## Calculated volume per atom and net spin moment per atom for crystals that contain tin

The table below lists the volume per atom and net spin moment per atom of 7 crystals that contain tin, which I calculated with PBE+U in VASP. The mean atomic mass did not need a calculation and simply followed from the chemical formula.

```
crystal	volume per atom (Å³)	net moment per atom (μB)	mean atomic mass (u)
FeSnP2O8 (P2_1/m)	12.79	0.00	30.37
K2Co3SnF12 (R-3m)	17.00	0.17	33.43
NaVSnO4 (Pmc2_1)	12.18	0.00	36.66
Sr2Co2SnO7 (P-42_1m)	15.87	0.00	43.65
GdCr6Sn6 (Cmmm)	18.99	0.12	90.88
Eu5Sn2P6 (Pbam)	26.50	2.69	91.00
Gd2Au2Sn (P4/mbm)	24.60	2.91	165.43
```

I split the table into the 3 crystals that contain oxygen and the remainder. The mean net spin moment per atom was 0.00 μB for the first group and 1.47 μB for the second. There was a general tendency for a larger volume per atom to go with a larger net spin moment per atom. This did not hold for GdCr6Sn6 compared with K2Co3SnF12. With a larger volume per atom of 18.99 Å³ against 17.00 Å³, GdCr6Sn6 still had a smaller net spin moment per atom, 0.12 μB against 0.17 μB.